# Shear modulus and elastic constant C13 of crystals of space group P-4m2 that contain carbon

Below, 9 crystals of space group P-4m2 that contain carbon are listed together with their shear modulus and elastic constant C13. All values were obtained from calculations with PET-MAD-S 1.6 in UPET.

```
crystal      shear modulus (GPa)  C13 (GPa)
TiSiC2                        82        142
ZrSiC2                        59        141
Pb3C                           4         34
HfSnC2                        54        117
HfSiC2                        62        141
Ca3Hf3Ge2C2                   61         44
WSiC2                         75        171
Si3C                          78         99
SiGeC6                       251        153
```

A higher shear modulus is in general accompanied by a higher elastic constant C13. One departure is seen for Si3C, whose shear modulus of 78 GPa is higher than the 59 GPa of ZrSiC2, while its elastic constant C13 of 99 GPa is lower than the 141 GPa of ZrSiC2. Nearly equal shear modulus (62 GPa for HfSiC2, 61 GPa for Ca3Hf3Ge2C2) does not imply similar elastic constant C13 here, as the values of 141 GPa and 44 GPa show.